Table of substitution energy, distance to the site's neighbours and change in volume per atom for point defects in crystals that contain germanium

We look at 9 point defects in crystals that contain germanium. The table gives their substitution energy, distance to the site's neighbours and change in volume per atom. The values were calculated in GPAW with PBEsol.

| crystal | crystal structure | defect | substitution energy (eV) | mean distance to neighbours (Å) | change in volume (%) |
|---|---|---|---|---|---|
| CoGe | P2_13 | Ga-doped, cell of 32 atoms | -0.1 | 2.6377 | 0.04 |
| Sr3Ge2As4 | P2_1/c | P-doped, cell of 36 atoms | 0.0 | 2.3266 | -0.49 |
| Ge | R-3 | Ga-doped, cell of 32 atoms | 0.1 | 2.4916 | -0.25 |
| SiGe | zinc blende | Sn-doped, cell of 32 atoms | 0.2 | 2.5836 | 1.74 |
| Si5Ge3 | Pmm2 | P-doped, +1.5% biaxial strain in the (001) plane, cell of 32 atoms | 0.3 | 2.3555 | -1.10 |
| SiGe3 | P6_3mc | Al-doped, −1.6% biaxial strain in the (0001) plane, cell of 32 atoms | 0.5 | 2.4134 | 0.60 |
| Si3Ge4Sn | Cm | Bi-doped, cell of 32 atoms | 1.2 | 2.7048 | 2.49 |
| Co4Si3Ge | R3 | Al-doped, cell of 32 atoms | 2.2 | 2.5947 | 2.18 |
| ZnCu2GeSe4 | I-4 | B-doped, cell of 32 atoms | 2.3 | 2.1178 | -1.96 |

The change in volume per atom ranges from -1.96 % for B-doped ZnCu2GeSe4 to 2.49 % for Bi-doped Si3Ge4Sn. The distance to the site's neighbours and the change in volume per atom mostly rise together. A crystal with a larger distance to the site's neighbours usually has a larger change in volume per atom.

Not every pair follows the trend. Take Ga-doped CoGe and Sn-doped SiGe, with a distance to the site's neighbours of 2.6377 Å and 2.5836 Å. The change in volume per atom values are 0.04 % and 1.74 %. So the change in volume per atom of Ga-doped CoGe is smaller, against the trend. Now group the crystals. Those that contain silicon number 5. Their change in volume per atom averages 1.18 %, against -0.67 % for the others. Each defect is neutral. Its energy assumes that atoms are exchanged with the pure elements.